Band gaps in a set of crystals of space group P2_13

The table below lists the band gaps of 8 crystals of space group P2_13, as calculated with SCAN in VASP 6.6.1. All structures were first relaxed with PBEsol, and the calculations were then performed on them. Unlike the other columns, the mean atomic mass is not calculated but taken from the formula.

```
crystal  mean atomic mass (u)  band gap (eV)
PtGe                      134          0.000
RuSi                       65          0.332
ReSi                      107          0.000
CoGe                       66          0.000
FeSi                       42          0.429
RuGe                       87          0.222
OsSi                      109          0.646
CoSi                       44          0.000
```

Knowing the band gap of a crystal in this table does not allow a reliable estimate of its mean atomic mass.